## Table of formation energy and density of states near the Fermi level for crystals that contain sulfur

For 17 crystals that contain sulfur I have put together the formation energy and density of states near the Fermi level below. None of these numbers are measured. They come from rev-vdW-DF2 calculations run in Quantum ESPRESSO 7.5.

| crystal | structure | formation energy (eV/atom) | DOS within 0.2 eV of the Fermi level (states/eV per atom) |
|---|---|---|---|
| TiTaS4 | P-3m1 | -1.33 | 0.370 |
| WSn2Se4S2 | P3m1 | -0.32 | 0.219 |
| Au2SnPbS5 | P3m1 | -0.21 | 0.544 |
| Nb2CS2 | R-3m | -1.05 | 0.313 |
| HfMoTe2S2 | P-6m2 | -0.67 | 0.547 |
| MoSnS4 | P-3m1 | -0.53 | 0.237 |
| HgSnS2 | P-6m2 | -0.16 | 0.171 |
| MoPbSe2S2 | Cm | -0.33 | 0.437 |
| Nb2PdS6 | C2/m | -0.98 | 0.161 |
| HfTeS | P-6m2 | -1.05 | 0.499 |
| WPbTe2S2 | P3m1 | -0.26 | 0.580 |
| PtReS4 | P2/m | -0.36 | 0.546 |
| TiMoSnS6 | Cm | -0.86 | 0.467 |
| NbS2 | CdI2 type | -1.18 | 0.576 |
| SiSI2 | C2/m | -0.20 | 0.434 |
| Cu2SBr2 | Pmmm | -0.29 | 0.924 |
| NbReSe2S2 | P-6m2 | -0.64 | 0.734 |

Cu2SBr2 has the highest density of states near the Fermi level in the table, at 0.924 states/eV per atom. The lowest density of states near the Fermi level belongs to Nb2PdS6, at 0.161 states/eV per atom. If you sort the crystals by density of states near the Fermi level, the formation energy jumps around without any clear trend. Although WPbTe2S2 and NbS2 hardly differ in density of states near the Fermi level (0.580 states/eV per atom, 0.576 states/eV per atom), they differ clearly in formation energy (-0.26 eV/atom, -1.18 eV/atom). If you separate out the 5 crystals that contain tin, their mean density of states near the Fermi level is 0.328 states/eV per atom, compared with 0.510 states/eV per atom for the rest.